**Calculated minimum direct gaps for crystals of space group R-3c that contain oxygen**

The minimum direct gaps in the following table were computed in VASP 6.6.1 with optB88-vdW, for 7 crystals of space group R-3c that contain oxygen. The crystal structures were relaxed beforehand with a different method, r2SCAN. The mean atomic mass needs no calculation of this kind, since it follows from the formula of each crystal.

```
crystal  minimum direct gap (eV)  mean atomic mass (u)
ScBO3                        4.2                 20.75
GaBO3                        4.4                 25.71
AlBO3                        6.2                 17.16
InBO3                        3.4                 34.73
Ga2O3                        3.1                 37.49
YScO3                        3.8                 36.37
Al2O3                        6.5                 20.39
```

As a rule, a higher mean atomic mass goes with a smaller minimum direct gap in this table, with some exceptions. GaBO3 and ScBO3 go against this. The mean atomic mass of GaBO3 is higher (25.71 u against 20.75 u), but its minimum direct gap is larger than that of ScBO3 (4.4 eV against 4.2 eV).